Crystals that contain platinum: net spin moment per atom and degree of spin polarisation near the Fermi level

This file covers 9 crystals that contain platinum. Their net spin moment per atom and degree of spin polarisation near the Fermi level are results of calculations with LDA in SIESTA 5.4.2, not measured values. The geometries used here were obtained from an earlier relaxation with PBEsol. The mean atomic mass is determined by the formula and is therefore independent of the method used.

```
crystal        structure  mean atomic mass (u)  net moment per atom (μB)  degree of spin polarisation (%)
FePtB               Ima2                    87                     0.759                               47
Fe2Co3Ni2Pt         Pmmm                    75                     1.428                               42
Fe5Co4Pt          P4/mmm                    71                     2.066                               59
TiCo3Pt3Mo         P-4m2                   113                     0.106                               10
FePt3         Cu3Au type                   160                     1.056                               39
Fe2CoPt             Cmcm                    91                     1.815                               47
Fe6PtGe           P4/mmm                    75                     1.671                               11
FeCoPt2           P4/mmm                   126                     1.349                               41
MnAl5Co2CuPt          Pm                    57                     0.151                                5
```

The degree of spin polarisation near the Fermi level and the net spin moment per atom broadly increase together: where the degree of spin polarisation near the Fermi level is higher, the net spin moment per atom is usually larger. FePtB and Fe6PtGe run against the tendency: with a degree of spin polarisation near the Fermi level of 47 % against 11 %, FePtB has the higher degree of spin polarisation near the Fermi level, whereas its net spin moment per atom, 0.759 μB against 1.671 μB, is smaller. The degree of spin polarisation near the Fermi level ranges from 5 % for MnAl5Co2CuPt to 59 % for Fe5Co4Pt.